Calculated minimum direct gap, ionisation energy and electron affinity of sheets that contain oxygen

Using GPAW 26.7.0 at the HSE06@PBE level, we obtain the minimum direct gap, ionisation energy and electron affinity of 9 sheets that contain oxygen, listed in the table. The crystal structures stem from an earlier relaxation with r2SCAN+rVV10.

| crystal | form | minimum direct gap (eV) | ionisation energy (eV) | electron affinity (eV) |
|---|---|---|---|---|
| B2O3 | 4 layers | 7.1 | 8.7 | 1.870 |
| Hg2MoO4 | 2 layers | 3.2 | 7.3 | 4.281 |
| SnPHO3 | 2 layers | 5.0 | 6.6 | 2.006 |
| HfSnO3 | single layer | 5.0 | 6.2 | 1.543 |
| NbSn2BiO6 | single layer | 4.2 | 6.1 | 2.124 |
| MgH2O2 | 4 layers | 5.0 | 5.8 | 0.812 |
| CdH2O2 | 2 layers | 3.7 | 5.6 | 1.977 |
| SnPbO2 | single layer | 3.6 | 5.3 | 1.888 |
| GeO | 5 layers | 2.0 | 5.3 | 3.592 |

Among the crystals, B2O3 reaches the largest minimum direct gap with 7.1 eV, while GeO shows the smallest minimum direct gap with 2.0 eV. The table shows a tendency for the electron affinity to decrease as the minimum direct gap increases. B2O3 departs from this tendency. Its minimum direct gap is larger than that of MgH2O2 (7.1 eV against 5.0 eV), but its electron affinity is larger (1.870 eV against 0.812 eV). SnPHO3 and SnPbO2 contradict the tendency too. The minimum direct gap is 5.0 eV for SnPHO3 and 3.6 eV for SnPbO2, so SnPHO3 has the larger minimum direct gap, yet the electron affinity of SnPHO3, at 2.006 eV, is larger than the value of 1.888 eV for SnPbO2.